### Results: volume per atom and lattice parameter c of crystals of space group P6_322

This section reports the volume per atom and lattice parameter c of 8 crystals of space group P6_322. The values were calculated with GPAW 26.7.0, using r2SCAN. The column of mean atomic mass is given for reference and follows from the formula alone.

| crystal | volume per atom (Å³) | c (Å) | mean atomic mass (u) |
|---|---|---|---|
| Cu5W | 12.44 | 8.598 | 83.6 |
| TaCu5 | 12.78 | 8.662 | 83.1 |
| Cu5Mo | 12.42 | 8.569 | 68.9 |
| NbCu5 | 12.81 | 8.659 | 68.4 |
| Al5W | 15.14 | 8.836 | 53.1 |
| TaAl5 | 15.98 | 8.933 | 52.6 |
| Al5Mo | 15.16 | 8.835 | 38.5 |
| NbAl5 | 16.03 | 8.966 | 38.0 |

Of the crystals listed, NbAl5 has the largest volume per atom, 16.03 Å³, and Cu5Mo has the smallest volume per atom, 12.42 Å³. In general, the lattice parameter c is larger where the volume per atom is larger. Compare NbCu5 and TaCu5: the volume per atom is larger for NbCu5 (12.81 Å³ against 12.78 Å³), whereas the lattice parameter c of NbCu5 is smaller (8.659 Å against 8.662 Å). This does not follow the tendency. The mean volume per atom is 12.61 Å³ among the 4 crystals that contain copper and 15.58 Å³ among those that do not.